The following table gives the substitution energy and change in volume per atom for 12 point defects in crystals that contain sulfur. The values are results of PBE+D3(BJ) calculations run in VASP 6.6.1.

```
crystal     crystal structure                                                                defect  substitution energy (eV)  change in volume (%)
Sb4Te3S3                   Cm                                            Br-doped, cell of 30 atoms                     -0.26                  0.90
WTeS                    P-3m1  I-doped, −2.25% biaxial strain in the (0001) plane, cell of 24 atoms                      0.98                  0.26
NbWS4                     R3m                                            Ta-doped, cell of 24 atoms                      0.00                  0.16
Hf4TeSe6S                  Pm                                            Br-doped, cell of 24 atoms                     -0.16                  0.09
HfSeS                   P-3m1                                            Zr-doped, cell of 36 atoms                      0.01                  0.07
WMoSe3S                  P3m1                                            As-doped, cell of 24 atoms                      1.49                 -0.79
ZrSnSe2S2                  Pm                                            As-doped, cell of 24 atoms                      1.47                 -0.96
HfS2                CdI2 type    Sb-doped, +3% biaxial strain in the (0001) plane, cell of 27 atoms                      4.48                 -0.98
TiS2                CdI2 type   N-doped, +1.5% biaxial strain in the (0001) plane, cell of 27 atoms                      1.23                 -1.00
GaInS2                    R3m                                            Hg-doped, cell of 28 atoms                      1.52                 -1.11
PtSn2Se4S2                 Cm                                             P-doped, cell of 27 atoms                      0.93                 -2.95
Al2SeS                  P-6m2                                             C-doped, cell of 32 atoms                      5.15                 -2.96
```

The data suggest an inverse link between change in volume per atom and substitution energy, in the sense that a lower substitution energy is mostly found together with a larger change in volume per atom. The trend does not hold for all pairs. The change in volume per atom of As-doped WMoSe3S is larger than that of P-doped PtSn2Se4S2 (-0.79 % against -2.95 %), but its substitution energy is higher (1.49 eV against 0.93 eV). The comparison between I-doped WTeS and Br-doped Hf4TeSe6S yields an additional exception, since I-doped WTeS combines the larger change in volume per atom (0.26 % versus 0.09 %) with a substitution energy that is higher than that of Br-doped Hf4TeSe6S (0.98 eV versus -0.16 eV). The crystals P-doped PtSn2Se4S2 and C-doped Al2SeS have nearly the same change in volume per atom (-2.95 % and -2.96 %) but clearly different values of substitution energy (0.93 eV and 5.15 eV). Taken as a group, the 3 crystals that contain tellurium have a mean substitution energy of 0.19 eV, against 1.81 eV for the rest of the table.

Defect energies here refer to neutral defects, with the pure elements as the source and sink of exchanged atoms.